For 8 films with (001) faces, the surface energy, electron affinity and minimum direct gap were calculated with PBE. The calculations were performed with Quantum ESPRESSO, and the results are collected in the table.

```json
[
  {"crystal": "Sc2InN3(001)", "crystal structure": "Immm", "film": "19.4 Å", "surface energy (J/m²)": 2.5, "electron affinity (eV)": 3.2, "minimum direct gap (eV)": 0.6},
  {"crystal": "MgSiO3(001)", "crystal structure": "Pnma", "film": "7.2 Å", "surface energy (J/m²)": 1.2, "electron affinity (eV)": 3.4, "minimum direct gap (eV)": 3.3},
  {"crystal": "Y2ZrCdO6(001)", "crystal structure": "P2_1/c", "film": "8.6 Å", "surface energy (J/m²)": 1.2, "electron affinity (eV)": 3.2, "minimum direct gap (eV)": 2.3},
  {"crystal": "NaTaO3(001)", "crystal structure": "Pnma", "film": "8.3 Å", "surface energy (J/m²)": 1.1, "electron affinity (eV)": 3.8, "minimum direct gap (eV)": 2.3},
  {"crystal": "CaSe(001)", "crystal structure": "rock salt", "film": "17.9 Å", "surface energy (J/m²)": 0.4, "electron affinity (eV)": 2.6, "minimum direct gap (eV)": 2.2},
  {"crystal": "Ba2TiO4(001)", "crystal structure": "I4/mmm", "film": "13.5 Å", "surface energy (J/m²)": 0.3, "electron affinity (eV)": 1.4, "minimum direct gap (eV)": 2.0},
  {"crystal": "NaH(001)", "crystal structure": "rock salt", "film": "16.8 Å", "surface energy (J/m²)": 0.2, "electron affinity (eV)": 0.9, "minimum direct gap (eV)": 3.8},
  {"crystal": "CsClO4(001)", "crystal structure": "F-43m", "film": "12.1 Å", "surface energy (J/m²)": 0.1, "electron affinity (eV)": 1.7, "minimum direct gap (eV)": 5.3}
]
```

The surface energies and electron affinities in the table are broadly correlated: crystals with a higher surface energy mostly show a larger electron affinity. One deviation from the trend is found when Sc2InN3(001) is compared with NaTaO3(001): with a higher surface energy (2.5 J/m² against 1.1 J/m²), Sc2InN3(001) nevertheless has an electron affinity that is smaller (3.2 eV against 3.8 eV).